### Calculated values of maximum atomic spin moment and formation energy across crystals that contain tin

The table below collects the maximum atomic spin moment and formation energy for 10 crystals that contain tin. Every value comes from a PBE calculation carried out in CP2K 2026.2.

| crystal | structure | max. spin moment of an atom (μB) | formation energy (eV/atom) |
|---|---|---|---|
| Mn6InSn | P-6m2 | 2.0 | 0.25 |
| MnAlCoSn | F-43m | 3.6 | 0.23 |
| CdFe3Sn | R3m | 2.4 | 0.22 |
| Mn6GaSn | P-6m2 | 2.2 | 0.15 |
| Mn6AlSn | P-6m2 | 2.2 | 0.12 |
| MnAlPtSn | F-43m | 4.1 | −0.03 |
| MnAuSn | half-Heusler | 4.4 | −0.13 |
| Ti2FeNiSn2 | P-4m2 | 1.9 | −0.25 |
| CrSnS4 | Cmmm | 2.8 | −0.28 |
| Co2NiSn2S2 | C2/m | 0.7 | −0.30 |

In this table, the maximum atomic spin moment and the formation energy show no clear relation to each other. Taken together, the 6 crystals in the table that contain manganese reach a mean maximum atomic spin moment of 3.1 μB, while the others average 1.9 μB.